Change in volume per atom and distance to the site's neighbours for germanium-doped crystals

Calculated values of change in volume per atom and distance to the site's neighbours are reported here for 11 germanium-doped crystals. They were obtained with UPET at the PET-OMAD-S+D3(BJ) level.

\begin{tabular}{lrrrr}
\hline
crystal & crystal structure & defect & change in volume (\%) & mean distance to neighbours (Å) \\
\hline
SiO2 & rutile & Ge-doped, cell of 24 atoms & 2.417 & 1.8521 \\
ZnGaNO & Pca2\_1 & Ge-doped, cell of 32 atoms & 0.152 & 1.8543 \\
GaAgBrN & R3m & Ge-doped, cell of 28 atoms & -0.074 & 1.8825 \\
GaAlN2 & P3m1 & Ge-doped, +1.6\% biaxial strain in the (0001) plane, cell of 32 atoms & 0.186 & 1.9029 \\
GaS & R-3m & Ge-doped, +2.4\% biaxial strain in the (0001) plane, cell of 28 atoms & 0.475 & 2.3693 \\
Ga3SbAs2 & P3m1 & Ge-doped, cell of 24 atoms & -0.041 & 2.3984 \\
GaAs & Cmc2\_1 & Ge-doped, +1\% biaxial strain in the (10-10) plane, cell of 32 atoms & 0.001 & 2.4048 \\
In5As4P & R3m & Ge-doped, cell of 30 atoms & -1.047 & 2.4597 \\
Al3BAs4 & Amm2 & Ge-doped, cell of 32 atoms & 2.680 & 2.5074 \\
GaAgTe2 & I-42d & Ge-doped, cell of 32 atoms & 0.565 & 2.6580 \\
BiSbTe2Se & R3m & Ge-doped, cell of 35 atoms & -0.999 & 2.8813 \\
\hline
\end{tabular}

- The change in volume per atom and the distance to the site's neighbours do not appear to be correlated in any obvious way for these crystals.
- Across the table, the distance to the site's neighbours is largest for Ge-doped BiSbTe2Se (2.8813 Å) and smallest for Ge-doped SiO2 (1.8521 Å).
- The mean distance to the site's neighbours is 1.8799 Å for the 3 crystals that contain nitrogen and 2.4414 Å for those that do not.